### Volume per atom, maximum zone-centre phonon frequency without LO shift and minimum optical phonon frequency across a set of crystals of space group C2

The table below lists the volume per atom, maximum zone-centre phonon frequency without LO shift and minimum optical phonon frequency of 13 crystals of space group C2, all calculated with PBE in the unnamed plane-wave code.

```
crystal	volume per atom (Å³)	max. phonon at Γ, no LO shift (cm⁻¹)	min. optical phonon at Γ (cm⁻¹)
MgSi2SnO7	11.619	1109.32	98.8
YTiTa2O8	11.669	776.21	88.3
ScInSi2O7	12.108	1099.57	124.7
YScN2	13.155	593.70	79.1
LaYNb2O8	13.459	781.79	96.6
Au4N3F3	15.479	610.67	-152.8
Ta5O12	17.028	877.63	53.7
Au4N3Cl3	19.595	576.48	-144.8
Au4Br3N3	21.452	561.34	-131.6
Ga3In2As5	25.930	241.41	66.7
In2AsP	27.998	300.17	52.0
Ge2Se3S	28.647	346.65	48.0
CdHg2Te3	34.205	172.53	17.1
```

Compare the volume per atom with the maximum zone-centre phonon frequency without LO shift: where the first is larger, the second is usually lower. Compare Ta5O12 with YScN2. Although Ta5O12 has the larger volume per atom of the two (17.028 Å³ against 13.155 Å³), its maximum zone-centre phonon frequency without LO shift of 877.63 cm⁻¹ is higher than the 593.70 cm⁻¹ of YScN2. If we take only the 5 crystals that contain oxygen, we find a mean volume per atom of 13.177 Å³, compared with 23.308 Å³ for all others. In the table of phonon frequencies, a negative value stands for an imaginary frequency. Whenever one appears, the structure is not stable in this form.